### Crystals of space group I-4, calculated mean nearest-neighbour distance, Debye temperature and Poisson's ratio

For 14 crystals of space group I-4, CP2K 2026.2 calculations at the PBE level give the mean nearest-neighbour distance, Debye temperature and Poisson's ratio shown below.

| crystal | mean nearest-neighbour distance (Å) | elastic Debye temperature (K) | Poisson's ratio |
|---|---|---|---|
| GaPO4 | 1.6026 | 344.82 | 0.21 |
| Cd2SiGeAs4 | 2.4842 | 267.00 | 0.28 |
| ZnGa2Se4 | 2.4706 | 249.72 | 0.24 |
| AlPO4 | 1.5706 | 434.29 | 0.08 |
| WMoPb2O8 | 1.9370 | 241.95 | 0.34 |
| AuPS4 | 2.1262 | 201.17 | 0.28 |
| ZnAl2Se4 | 2.4400 | 280.36 | 0.24 |
| AlAsO4 | 1.7188 | 335.48 | 0.19 |
| InPS4 | 2.1428 | 221.91 | 0.24 |
| SiGeO4 | 1.6601 | 375.66 | 0.17 |
| Ca2WSeO8 | 1.8663 | 373.90 | 0.30 |
| ZnIn2Se4 | 2.5510 | 201.10 | 0.26 |
| SiGeS4 | 2.1665 | 287.52 | 0.21 |
| GaInHgTe4 | 2.7383 | 150.18 | 0.27 |

Mean nearest-neighbour distance ranges from 1.5706 Å for AlPO4 to 2.7383 Å for GaInHgTe4. Crystals with a larger mean nearest-neighbour distance mostly have a lower Debye temperature. Cd2SiGeAs4 and AuPS4 break the pattern. The mean nearest-neighbour distance of Cd2SiGeAs4 is larger (2.4842 Å against 2.1262 Å), but its Debye temperature is higher (267.00 K against 201.17 K). ZnAl2Se4 likewise runs against the trend. Its mean nearest-neighbour distance of 2.4400 Å is larger than the 1.9370 Å of WMoPb2O8, while its Debye temperature of 280.36 K is higher than the 241.95 K of WMoPb2O8. Replacing one element by its heavier group neighbours raises the mean nearest-neighbour distance each time: ZnAl2Se4 2.4400 Å, ZnGa2Se4 2.4706 Å, ZnIn2Se4 2.5510 Å.